**Calculated mean nearest-neighbour distance, formation energy and density of crystals of space group P-6m2**

SevenNet-l3i5 calculations performed in SevenNet 0.13.0 provide the mean nearest-neighbour distance, formation energy and density of the 9 crystals of space group P-6m2 collected here. Calculations of this kind do not show whether all of these crystals can be made, and some of them exist only on paper.

```
crystal,mean nearest-neighbour distance (Å),formation energy (eV/atom),density (g/cm³)
RbSrCO3F,1.87,-2.456,3.456
Sc2Ni2N3Cl3,2.12,-0.620,3.867
ZrMoN2,2.23,-0.969,7.883
Ti3NbAl2C2,2.31,-0.728,4.600
Fe2AsP,2.34,-0.316,6.910
Fe5Pd,2.45,0.014,9.022
Hg3AsP,2.63,0.228,8.814
Pd4GeSn,2.66,-0.472,10.412
RbIn6Ni4,2.69,-0.011,7.548
```

A higher formation energy is, for most entries, accompanied by a larger mean nearest-neighbour distance. The trend does not hold for Fe5Pd and Pd4GeSn. Although the formation energy of Fe5Pd, 0.014 eV/atom, is higher than that of Pd4GeSn, -0.472 eV/atom, the mean nearest-neighbour distance of Fe5Pd (2.45 Å) is smaller than that of Pd4GeSn (2.66 Å). The highest formation energy in the table belongs to Hg3AsP (0.228 eV/atom), the lowest formation energy to RbSrCO3F (-2.456 eV/atom).